# Density, mean nearest-neighbour distance and band gap of crystals that contain sodium

The table lists the density, mean nearest-neighbour distance and band gap of 11 crystals that contain sodium. All values were calculated with WC in SIESTA. WC band gaps are usually lower than experimental ones. Some of these crystals exist only on paper. The calculations do not show whether all of them can be made.

```
crystal,structure,density (g/cm³),mean nearest-neighbour distance (Å),band gap (eV)
Na2SO4,Fddd,2.64,1.75,5.03
KNaCl2,P4/mmm,2.06,2.99,4.82
Na2Se,antifluorite,2.64,2.94,2.06
NaSbSeO,R3m,5.10,2.57,1.34
NaLiCu2Te2,P-3m1,5.53,2.75,0.99
NaAuBr2,R-3m,6.39,2.89,0.84
Na3P,P6_3/mmc,1.77,2.88,0.46
NaSnBi2,P4/mmm,8.03,3.42,0.00
NaLaPb2O6,I-42m,7.53,2.26,0.00
NaLiAu2Se2,P4mm,7.99,2.85,0.00
Na7Pt4Sb,R3,5.97,2.75,0.00
```

- NaSnBi2 has the highest density, 8.03 g/cm³. Na3P has the lowest density, 1.77 g/cm³.
- In most cases, a larger band gap goes with a lower density.
- An exception is NaSbSeO. Its band gap of 1.34 eV is larger than the 0.46 eV of Na3P. Its density of 5.10 g/cm³ is higher than the 1.77 g/cm³ of Na3P.